For 6 films with (10-10) faces that contain lanthanum, surface energy and density of states near the Fermi level were calculated with PBEsol in VASP and are given in the table.

| crystal | crystal structure | film | surface energy (J/m²) | DOS within 0.2 eV of the Fermi level (states/eV per atom) |
|---|---|---|---|---|
| LaZnPd2(10-10) | P6_3/mmc | 11.4 Å | 1.6 | 0.493 |
| LaZnNi(10-10) | P-62m | 12.3 Å | 1.3 | 0.801 |
| LaInPt(10-10) | P-62m | 6.6 Å | 1.2 | 0.823 |
| La2CdPd4Pb(10-10) | P-3m1 | 4.0 Å | 1.4 | 0.753 |
| LaInPd2(10-10) | P6_3/mmc | 12.0 Å | 1.4 | 0.621 |
| La(10-10) | hcp | 12.7 Å | 0.9 | 1.858 |

The highest density of states near the Fermi level was found for La(10-10), at 1.858 states/eV per atom. The lowest density of states near the Fermi level was that of LaZnPd2(10-10), at 0.493 states/eV per atom. On the whole, a higher surface energy went with a lower density of states near the Fermi level in this table. Averaged over the 3 crystals that contain palladium, the density of states near the Fermi level was 0.622 states/eV per atom. For the rest it was 1.161 states/eV per atom.